## Computed formation energy and lattice parameter a for crystals with the spinel structure

The table lists the formation energy and lattice parameter a of 13 crystals with the spinel structure, calculated with PBE in GPAW.

<table>
<tr><th>crystal</th><th>formation energy (eV/atom)</th><th>a (Å)</th></tr>
<tr><td>ZnAl2O4</td><td>-2.58</td><td>8.1893</td></tr>
<tr><td>Zn2GeO4</td><td>-1.46</td><td>8.4555</td></tr>
<tr><td>HfGe2N4</td><td>-0.32</td><td>8.6157</td></tr>
<tr><td>Zn2SnO4</td><td>-1.40</td><td>8.7454</td></tr>
<tr><td>Mg2PbO4</td><td>-1.92</td><td>8.8344</td></tr>
<tr><td>Zn2PbO4</td><td>-1.11</td><td>8.9087</td></tr>
<tr><td>Ni2CuS4</td><td>-0.32</td><td>9.6042</td></tr>
<tr><td>ZnCo2S4</td><td>-0.53</td><td>9.6399</td></tr>
<tr><td>CuIr2S4</td><td>-0.38</td><td>9.9289</td></tr>
<tr><td>Mn2ZnSe4</td><td>-0.48</td><td>10.6785</td></tr>
<tr><td>MgSc2Se4</td><td>-1.59</td><td>11.2245</td></tr>
<tr><td>Lu2MgSe4</td><td>-1.65</td><td>11.5272</td></tr>
<tr><td>Na2WSe4</td><td>-0.61</td><td>11.7412</td></tr>
</table>

The table shows no clear relation between the formation energy and the lattice parameter a. Down the group, Zn2GeO4 -1.46 eV/atom, Zn2SnO4 -1.40 eV/atom, Zn2PbO4 -1.11 eV/atom, the formation energy increases at every step.